## Densities of states near the Fermi level of crystals that contain silicon

For 15 crystals that contain silicon I calculated the densities of states near the Fermi level with r2SCAN+rVV10, using VASP 6.6.1. The results are in the table. The crystal structures had been relaxed with PBE before these calculations. Unlike the other columns, the mean atomic mass came from the formula alone.

| crystal | structure | mean atomic mass (u) | DOS within 0.2 eV of the Fermi level (states/eV per atom) |
|---|---|---|---|
| Si7Ge | R3 | 33.7 | 0.07 |
| Si4GeSnC4 | Imm2 | 35.2 | 0.08 |
| ZrSiS4 | Cmmm | 41.3 | 0.10 |
| CaLi4CdSi2 | R-3m | 29.6 | 0.18 |
| WSi3C4 | P3m1 | 39.5 | 0.22 |
| Pt2SiGe | Pmn2_1 | 122.7 | 0.23 |
| ZrTi3Si4 | Pm | 43.4 | 0.28 |
| Si2Ge2PbC | P3m1 | 70.1 | 0.28 |
| Ni4Si3Ge | R3 | 49.0 | 0.33 |
| SiGe | I-4m2 | 50.4 | 0.35 |
| ZrTi2TaSi4 | Pm | 60.0 | 0.43 |
| TiIrSi2 | Pmc2_1 | 74.1 | 0.57 |
| Ta2SiC | R-3m | 100.5 | 0.64 |
| Nb3Si | Pm-3n | 76.7 | 1.23 |
| V6SiGe | Pm-3 | 50.8 | 1.35 |

Crystals with a higher density of states near the Fermi level mostly had a higher mean atomic mass as well. This did not hold for V6SiGe compared with Pt2SiGe. With a higher density of states near the Fermi level of 1.35 states/eV per atom against 0.23 states/eV per atom, V6SiGe still had a lower mean atomic mass, 50.8 u against 122.7 u. V6SiGe had the highest density of states near the Fermi level in the table (1.35 states/eV per atom), and Si7Ge had the lowest density of states near the Fermi level (0.07 states/eV per atom). The calculations did not establish that every crystal here can be made. Several are known only on paper.